**Table of density of states near the Fermi level and work function for films that contain tin**

Below are 6 films that contain tin. For each, the density of states near the Fermi level and work function are given. The values come from r2SCAN calculations in VASP 6.6.1. A relaxation with PBEsol preceded these calculations.

| crystal | crystal structure | film | DOS within 0.2 eV of the Fermi level (states/eV per atom) | work function (eV) |
|---|---|---|---|---|
| SnP3(10-11) | R-3m | 16.3 Å | 0.2 | 4.676 |
| Ni2CuSn(100) | Ama2 | 8.5 Å | 0.6 | 4.743 |
| InAu2SnBi2(11-20) | R3m | 9.4 Å | 0.5 | 4.313 |
| AlCu6Sn(0001) | – | 8 Å, Al at the surface | 0.4 | 4.807 |
| Zr2SnC(11-20) | P6_3/mmc | 5.0 Å | 0.5 | 3.238 |
| Cu6SnSb(0001) | – | 8 Å, Sb at the surface | 0.3 | 4.415 |

The largest work function belongs to AlCu6Sn(0001), at 4.807 eV. The smallest work function belongs to Zr2SnC(11-20), at 3.238 eV. Sorting by work function gives no clear order in the density of states near the Fermi level. The mean work function is 4.655 eV for the 3 crystals that contain copper, and 4.076 eV for the rest.